**Band gaps of crystals of space group R3m**

Here we look at 9 crystals of space group R3m. The table shows their band gaps. We calculated these values with LDA, using CP2K 2026.2. Keep in mind how the structures were prepared. They were relaxed earlier with PBE. The mean atomic mass was not computed by the program. It is simply worked out from the formula.

| crystal | band gap (eV) | mean atomic mass (u) |
|---|---|---|
| Fe3PO7 | 0.428 | 28 |
| Ga3PO7 | 2.855 | 32 |
| Al2AsP | 1.331 | 40 |
| Ga6BiPO14 | 0.793 | 40 |
| Zr3Ti2Pb5O15 | 2.610 | 66 |
| GaInAsN | 0.000 | 68 |
| Ga2In2SbAs3 | 0.000 | 89 |
| Al2In3Sb3As2 | 0.000 | 91 |
| Zn2Hg2TeSe2S | 0.000 | 106 |

The mean atomic mass and the band gap tend to move in opposite directions. Where the mean atomic mass is higher, the band gap is usually smaller. A few crystals may not follow this. The trend has exceptions, and Zr3Ti2Pb5O15 and Fe3PO7 are one example. Zr3Ti2Pb5O15 has a higher mean atomic mass than Fe3PO7 (66 u versus 28 u). Still, the band gap of Zr3Ti2Pb5O15 is larger (2.610 eV versus 0.428 eV). Now split the table into two groups. 4 crystals contain oxygen. Their mean band gap is 1.671 eV. The remaining crystals have a mean band gap of 0.266 eV.